# Table of static permittivity, density and birefringence for crystals that contain oxygen

The following 12 crystals that contain oxygen were calculated with PBE in VASP 6.6.1, and the table gives their static permittivity, density and birefringence. PBE generally overestimates volumes slightly, which makes the densities slightly too low.

| crystal | static relative permittivity | density (g/cm³) | birefringence, extraordinary less ordinary index |
|---|---|---|---|
| Li2NbPO6 (R3) | 16.7 | 3.94 | -0.3764 |
| Zr3HfO8 (I-42m) | 103.9 | 7.00 | -0.1477 |
| YScO3 (R3c) | 19.8 | 4.60 | -0.0688 |
| MgAl2O4 (spinel) | 8.5 | 3.47 | 0.0000 |
| Na8S3O (Pm-3m) | 8.7 | 1.92 | 0.0000 |
| MgZn3O4 (Pm-3m) | 23.0 | 5.87 | 0.0000 |
| Na2O (antifluorite) | 7.6 | 2.35 | 0.0000 |
| SiP2O7 (P6_3/m) | 6.2 | 2.79 | 0.0028 |
| Na2LaLuO4 (I-4m2) | 29.8 | 5.97 | 0.0334 |
| MgGeO3 (R32) | 12.2 | 4.82 | 0.0428 |
| ZrTiSiSnO8 (I-4m2) | 54.3 | 4.83 | 0.1403 |
| LiO (P-62m) | 9.6 | 2.28 | 0.3028 |

The highest static permittivity in the table belongs to Zr3HfO8 (103.9), the lowest to SiP2O7 (6.2). A higher static permittivity mostly goes with a higher density in this set. Na8S3O and SiP2O7 do not follow this tendency. Na8S3O has the higher static permittivity (8.7 against 6.2), but its density (1.92 g/cm³) is lower than that of SiP2O7 (2.79 g/cm³).